The following values of volume per atom and density were calculated for 11 crystals of space group C2/m with PET-OMat-S, using UPET 0.3.1.

```
crystal,volume per atom (Å³),density (g/cm³)
TaCu,15.4,13.2
Ta3CrMo2N6,10.2,11.8
Ni2Mo3,13.7,9.8
Fe6Co4NiPt,12.0,9.5
TaNb4N5,11.1,9.3
Zr5HfN6,12.1,8.2
Zr2HfSn3N8,13.7,7.2
Cd2SeS,22.4,6.2
MgNiO2,9.5,5.0
V3S4,15.5,4.3
Ca2Ti2MnO8,12.4,3.7
```

Sorting by the density does not bring the volume per atom into any recognizable order. Density is the ratio of mean atomic mass to volume per atom. If these are given in u and Å³, the factor 1.6605 converts the ratio to g/cm³. Cd2SeS shows the largest volume per atom, 22.4 Å³, while MgNiO2 shows the smallest volume per atom, 9.5 Å³.